# Calculated outward shift of the neighbours and maximum gap near the Fermi level for tin vacancies

Here is a table of 11 tin vacancies with their outward shift of the neighbours and maximum gap near the Fermi level, all calculated with r2SCAN in VASP.

| crystal | crystal structure | defect | mean outward shift of neighbours (Å) | max. gap near the Fermi level (eV) |
|---|---|---|---|---|
| Sn3TeSeS | P3m1 | Sn vacancy (next to 3 S and 3 Se), cell of 23 atoms | 0.201 | 0.417 |
| Sn3Te2S | P-3m1 | Sn vacancy (next to 3 S and 3 Te), cell of 23 atoms | 0.159 | 0.358 |
| Sn2SeS3 | Imm2 | Sn vacancy (next to 4 S and 2 Se), cell of 23 atoms | 0.042 | 0.390 |
| ZrTiPt2Sn2 | R3m | Sn vacancy (4-fold site), cell of 23 atoms | 0.018 | 0.465 |
| Ge3SnSe3S | R3m | Sn vacancy, cell of 31 atoms | 0.004 | 0.740 |
| Sn4PbTe5 | I4/mmm | Sn vacancy (site 2 of 2), cell of 29 atoms | -0.002 | 0.469 |
| GeSn2Te2Se | P3m1 | Sn vacancy (next to 6 Te), cell of 23 atoms | -0.036 | 0.619 |
| Si2SnN4 | Cc | Sn vacancy, cell of 27 atoms | -0.086 | 1.004 |
| ZrTiSn2S8 | C2/m | Sn vacancy, cell of 23 atoms | -0.183 | 0.686 |
| SnO2 | I-42d | Sn vacancy, cell of 23 atoms | -0.550 | 1.459 |
| Sr2SnS4 | Ama2 | Sn vacancy, cell of 27 atoms | -0.611 | 1.597 |

If you compare maximum gaps near the Fermi level and outward shifts of the neighbours, the crystals with the larger maximum gaps near the Fermi level mostly have the smaller outward shifts of the neighbours. The Sn vacancy in Ge3SnSe3S goes against this. Its maximum gap near the Fermi level is larger than that of the Sn vacancy in GeSn2Te2Se (0.740 eV against 0.619 eV), yet its outward shift of the neighbours is larger (0.004 Å against -0.036 Å).